Using Quantum ESPRESSO with PBEsol, we computed the density, lattice parameter a and band gap of 11 crystals of space group P4/mbm that contain oxygen, and the table reports the results.

| crystal | density (g/cm³) | a (Å) | band gap (eV) |
|---|---|---|---|
| Sr2NiWO6 | 7.112 | 5.4676 | 0.00 |
| SrNbO3 | 5.889 | 5.6523 | 0.00 |
| Sr2RuSnO6 | 6.521 | 5.5186 | 0.00 |
| NaSbO3 | 5.473 | 5.4265 | 0.69 |
| AgNbO3 | 6.929 | 5.4950 | 0.83 |
| ZrTiPb2O6 | 8.334 | 5.6521 | 1.40 |
| Sr2TaGaO6 | 7.098 | 5.5102 | 1.71 |
| Sr2HfTiO6 | 6.599 | 5.5899 | 2.01 |
| Sr2TiSnO6 | 5.831 | 5.5756 | 2.04 |
| NaTaO3 | 7.019 | 5.4885 | 2.31 |
| LiTaO3 | 6.935 | 5.3699 | 2.40 |

The band gap does not follow the lattice parameter a in any evident way here. SrNbO3 and ZrTiPb2O6 have nearly the same lattice parameter a, 5.6523 Å and 5.6521 Å, but clearly different band gaps, 0.00 eV and 1.40 eV. Taking only the 3 crystals that contain tantalum, the mean band gap comes to 2.14 eV. Over all other entries it is 0.87 eV.